Crystals that contain oxygen: densities

This page collects 8 crystals that contain oxygen together with their densities, which we calculated with r2SCAN using the unnamed plane-wave code. Note on the columns: the mean atomic mass follows from the formula alone and does not depend on the calculations.

| crystal | structure | mean atomic mass (u) | density (g/cm³) |
|---|---|---|---|
| CaO | I4mm | 28.0 | 3.38 |
| MgO | R-3m | 20.2 | 3.60 |
| AlPO3 | R-3c | 21.2 | 3.69 |
| ZrO2 | Pca2_1 | 41.1 | 5.99 |
| Sn2O | rutile | 84.5 | 6.48 |
| Zr2O | rutile | 66.1 | 6.85 |
| Sn2O | CdI2 type | 84.5 | 7.13 |
| In2O3 | R-3c | 55.5 | 7.23 |

As a rule of thumb for this table, a higher density goes along with a higher mean atomic mass, though not in every case. One exception to this is In2O3, which has a higher density than Sn2O (rutile) (7.23 g/cm³ against 6.48 g/cm³), yet its mean atomic mass of 55.5 u is lower than the 84.5 u of Sn2O (rutile). Although the atoms of Sn2O (rutile) are heavier, it is the less dense of the two because they take up more room, with a volume per atom of 21.65 Å³ against 12.75 Å³ for In2O3. Since density is the mean atomic mass divided by the volume per atom, this explains the difference.